## Calculated effective electron masses of crystals that contain tin

The following entries cover 9 crystals that contain tin. Their effective electron masses are calculated values, obtained with PW91 in GPAW. Before these calculations, the structures were relaxed with PBEsol. Mean atomic masses are derived from the formulae, not from the calculations.

```
crystal      structure  electron mass (mₑ)  mean atomic mass (u)
SiGe2SnO8         Imm2                0.25                    35
Si2GeSnO8         Pmmm                0.31                    31
Si3GeSn2N8          Pm                0.33                    36
TiSnPb2O6         Amm2                0.37                    68
ZrGe2SnO6         I4mm                0.58                    45
SnSiO4            P2_1                0.60                    35
HfSnSe2S2           C2                0.61                    87
Hf2SnO6          P-3m1                0.62                    64
Nb4Co4Sn3Pb      P-43m                1.42                    98
```

No crystal in the table exceeds the effective electron mass of Nb4Co4Sn3Pb, which is 1.42 mₑ, and none falls below that of SiGe2SnO8, which is 0.25 mₑ. There is a general tendency for the effective electron mass to be larger in crystals with a higher mean atomic mass.

One exception is TiSnPb2O6: its mean atomic mass of 68 u is higher than the 35 u of SnSiO4, but its effective electron mass, 0.37 mₑ, is smaller than that of SnSiO4, 0.60 mₑ. Crystals that contain germanium, 4 in number, show a mean effective electron mass of 0.37 mₑ, compared with 0.72 mₑ for the rest. It should be borne in mind that calculations of this sort cannot establish whether all of these crystals can be made. Some exist only on paper.